We calculated the bulk modulus, elastic constant C11, mean nearest-neighbour distance and elastic constant C13 of 8 crystals that contain aluminium. The method was LDA, and the program was SIESTA.

```json
[
  {"crystal": "AlCd2AgS4", "structure": "I-42m", "bulk modulus (GPa)": 74.2, "C11 (GPa)": 91.6, "mean nearest-neighbour distance (Å)": 2.35, "C13 (GPa)": 67},
  {"crystal": "AlInP2", "structure": "P3m1", "bulk modulus (GPa)": 77.2, "C11 (GPa)": 131.9, "mean nearest-neighbour distance (Å)": 2.40, "C13 (GPa)": 41},
  {"crystal": "AlGaSe3", "structure": "R32", "bulk modulus (GPa)": 79.8, "C11 (GPa)": 133.7, "mean nearest-neighbour distance (Å)": 2.51, "C13 (GPa)": 47},
  {"crystal": "GaAlP2", "structure": "P3m1", "bulk modulus (GPa)": 86.7, "C11 (GPa)": 158.7, "mean nearest-neighbour distance (Å)": 2.35, "C13 (GPa)": 41},
  {"crystal": "AlBP2", "structure": "P-4m2", "bulk modulus (GPa)": 117.7, "C11 (GPa)": 229.5, "mean nearest-neighbour distance (Å)": 2.11, "C13 (GPa)": 76},
  {"crystal": "Al5Co", "structure": "R-3c", "bulk modulus (GPa)": 125.1, "C11 (GPa)": 202.1, "mean nearest-neighbour distance (Å)": 2.65, "C13 (GPa)": 93},
  {"crystal": "AlIn2N3", "structure": "I-4m2", "bulk modulus (GPa)": 157.0, "C11 (GPa)": 271.3, "mean nearest-neighbour distance (Å)": 2.03, "C13 (GPa)": 134},
  {"crystal": "AlBN2", "structure": "P3m1", "bulk modulus (GPa)": 266.1, "C11 (GPa)": 482.0, "mean nearest-neighbour distance (Å)": 1.63, "C13 (GPa)": 114}
]
```

The table shows a trend. When the bulk modulus is higher, the elastic constant C11 is mostly higher too. Among the departures from this tendency is Al5Co. Its bulk modulus of 125.1 GPa exceeds the 117.7 GPa of AlBP2, whereas its elastic constant C11 (202.1 GPa) is lower than the 229.5 GPa found for AlBP2. AlBN2 has the highest bulk modulus in the table, 266.1 GPa. AlCd2AgS4 has the lowest, 74.2 GPa.